Computed volume per atom and transverse speed of sound of crystals that contain sulfur

We calculated the volume per atom and transverse speed of sound of 12 crystals that contain sulfur with PBE. The runs were done in the unnamed plane-wave code. The table below collects the results.

```
crystal	structure	volume per atom (Å³)	transverse speed of sound (km/s)
Zn2Cd2SiGeS8	C2/m	20.38	2.4
Li4GeCS6	Cm	20.38	2.2
GaIn3S6	R3	21.83	2.2
Ga2HgS4	I-4	23.69	2.1
Zn2CdHgS4	P3m1	23.18	2.1
Lu3InS4	Pm-3m	20.89	2.0
Ga2TeS2	P1	27.01	2.0
Pb6Te2SeS3	C2/m	30.21	1.9
Ge2Se3S	C2	28.65	1.7
Zn3Hg3Te2Se3S	P31m	28.25	1.7
Cd2TeS	P3m1	30.92	1.6
LaZnSbS	P4/nmm	25.68	1.4
```

Zn2Cd2SiGeS8 has the highest transverse speed of sound in the table, at 2.4 km/s. LaZnSbS has the lowest, at 1.4 km/s. We observe an inverse trend between the volume per atom and the transverse speed of sound. Exceptions may occur. An exception appears for Pb6Te2SeS3 and LaZnSbS. Their volumes per atom are 30.21 Å³ and 25.68 Å³, so the volume per atom of Pb6Te2SeS3 is larger. Their transverse speeds of sound are 1.9 km/s and 1.4 km/s, so the transverse speed of sound of Pb6Te2SeS3 is higher.

Volumes from PBE are usually slightly larger than measured ones. The densities are correspondingly slightly low.